**Calculated values of mean nearest-neighbour distance and surface energy for films with (110) faces**

Listed below are 7 films with (110) faces. For each, the mean nearest-neighbour distance and surface energy were obtained by calculation with PBE in Quantum ESPRESSO 7.5.

| crystal | crystal structure | film | mean nearest-neighbour distance (Å) | surface energy (J/m²) |
|---|---|---|---|---|
| SiCO4(110) | C222_1 | 13.5 Å | 1.400 | 0.019 |
| SiO2(110) | C222_1 | 4.4 Å | 1.639 | 0.530 |
| Ca3BN3(110) | P4/mmm | 12.6 Å | 1.895 | 0.577 |
| Li2CuGe(110) | F-43m | 4.2 Å | 2.448 | 0.711 |
| TaAlRu2(110) | P4/mmm | 6.6 Å | 2.612 | 2.445 |
| AlSb(110) | zinc blende | 17.6 Å | 2.684 | 0.547 |
| TaNb3(110) | Fm-3m | 4.7 Å | 2.705 | 2.174 |

Of all crystals listed, TaAlRu2(110) has the highest surface energy (2.445 J/m²) and SiCO4(110) the lowest (0.019 J/m²). A larger mean nearest-neighbour distance goes, as a rule, with a higher surface energy. A counterexample is provided by AlSb(110) and Li2CuGe(110). The mean nearest-neighbour distance is 2.684 Å for AlSb(110) and 2.448 Å for Li2CuGe(110), so that of AlSb(110) is larger. The surface energy is 0.547 J/m² for AlSb(110) and 0.711 J/m² for Li2CuGe(110), so that of AlSb(110) is lower. Although the mean nearest-neighbour distance of AlSb(110) (2.684 Å) is close to that of TaNb3(110) (2.705 Å), their surface energy differs markedly: 0.547 J/m² against 2.174 J/m².